This table gives calculated mean nearest-neighbour distance and surface energy for 13 films with (010) faces. The calculations used PET-OMAD-S and were run in UPET 0.3.1.

```
crystal          crystal structure    film  mean nearest-neighbour distance (Å)  surface energy (J/m²)
GaAl3N4(010)                    Cm   7.9 Å                                 1.85                   2.22
ScOF(010)                   P2_1/c  10.2 Å                                 2.02                   2.01
MgZnO2(010)                   C2/m   4.5 Å                                 2.03                   2.01
GaAlP2(010)                 Pmc2_1  13.3 Å                                 2.33                   0.91
ZnSnAsP(010)                    Cc   4.1 Å                                 2.39                   0.61
TiTaSi4(010)                  Amm2   7.1 Å                                 2.47                   2.01
PtI2(010)                   P2_1/c  17.0 Å                                 2.60                   0.44
Pb2TeS(010)                   C2/m  11.0 Å                                 2.90                   0.42
AgAuPt2(010)                  C2/m   8.4 Å                                 2.69                   1.74
Cu2SnS3(010)                    Cc  17.2 Å                                 2.28                   0.44
SnPb4Te2S3(010)               I4mm   9.3 Å                                 2.86                   0.24
V2C(010)                      Pbcn   5.7 Å                                 1.95                   3.48
Ta2O5(010)                    Pmmn  13.0 Å                                 1.93                   0.77
```

On the whole, the mean nearest-neighbour distance drops as the surface energy rises, though not in every case. Compare AgAuPt2(010) and Cu2SnS3(010). The surface energy is 1.74 J/m² for AgAuPt2(010) and 0.44 J/m² for Cu2SnS3(010), so AgAuPt2(010) has the higher surface energy. Still, its mean nearest-neighbour distance of 2.69 Å is larger than the 2.28 Å of Cu2SnS3(010). TiTaSi4(010) and Ta2O5(010) are another exception. TiTaSi4(010) has the higher surface energy (2.01 J/m² against 0.77 J/m²), yet its mean nearest-neighbour distance is larger than that of Ta2O5(010): 2.47 Å against 1.93 Å. In the table, 3 crystals contain sulfur. Their mean surface energy is 0.37 J/m², compared with 1.62 J/m² for the rest. The range of surface energy runs from 0.24 J/m² for SnPb4Te2S3(010) up to 3.48 J/m² for V2C(010).